This table gives volume per atom and formation energy for 9 crystals that contain rhodium. The values are not measured. They were calculated with AM05, using SIESTA. Unlike the other columns, the mean atomic mass is fixed by the formula and needs no calculation.

```
crystal	volume per atom (Å³)	mean atomic mass (u)	formation energy (eV/atom)
Rh3Pb2S2 (R-3m)	18.8	112	-0.3499
TiRh (R-3m)	14.8	75	-0.4662
GaRh5P (P4/mmm)	13.8	88	-0.4149
Al2CuRh (Heusler)	13.2	55	-0.6251
Li2InRhO4 (P-3m1)	12.7	37	-1.3318
Al6Ni3PtRh2 (Pmm2)	12.7	62	-0.8422
Al6CoNi3Rh2 (Pmm2)	12.2	50	-0.7819
Al4Ni3Rh (P4/mmm)	12.2	48	-0.7376
Li2GaRhO4 (P-3m1)	11.4	31	-1.4248
```

As a rule of thumb for this table, the larger the volume per atom, the higher the mean atomic mass. Not every pair of crystals follows it. The tendency does not hold for Li2InRhO4 and Al6CoNi3Rh2. For Li2InRhO4, the volume per atom is 12.7 Å³ and the mean atomic mass is 37 u. For Al6CoNi3Rh2, they are 12.2 Å³ and 50 u. So Li2InRhO4 has the larger volume per atom but the lower mean atomic mass. The largest volume per atom in the table belongs to Rh3Pb2S2 (18.8 Å³), and the smallest to Li2GaRhO4 (11.4 Å³).